### Volume per atom, minimum optical phonon frequency, maximum zone-centre phonon frequency without LO shift and density in crystals of space group Fm-3m that contain fluorine from calculations

For 10 crystals of space group Fm-3m that contain fluorine, the volume per atom, minimum optical phonon frequency, maximum zone-centre phonon frequency without LO shift and density were calculated with PET-OMAD-S. The calculations were done in UPET. The table shows the results.

```
crystal	volume per atom (Å³)	min. optical phonon at Γ (cm⁻¹)	max. phonon at Γ, no LO shift (cm⁻¹)	density (g/cm³)
BiF3	11.54	-139	345	9.6
SbF3	10.99	-206	353	6.8
ScF3	9.12	-203	451	4.6
Cs2NaYF6	18.29	59	466	4.5
Cs2NaInF6	17.51	69	469	4.9
Cs2NaScF6	17.01	74	477	4.4
NaTl2RhF6	15.26	24	534	7.1
KNaZn2F6	13.03	-101	537	3.9
Cs2PdF6	20.10	60	578	4.5
Zr3PbO4F6	11.55	54	642	6.8
```

In most cases, a larger volume per atom goes with a higher minimum optical phonon frequency. One exception can be seen when Cs2NaYF6 is compared with Cs2NaScF6. Cs2NaYF6 has the larger volume per atom, 18.29 Å³ against 17.01 Å³. But its minimum optical phonon frequency is lower, 59 cm⁻¹ against 74 cm⁻¹.

We wrote imaginary phonon frequencies as negative numbers in the table. Any negative value therefore shows an instability. The structure is then not stable in this form.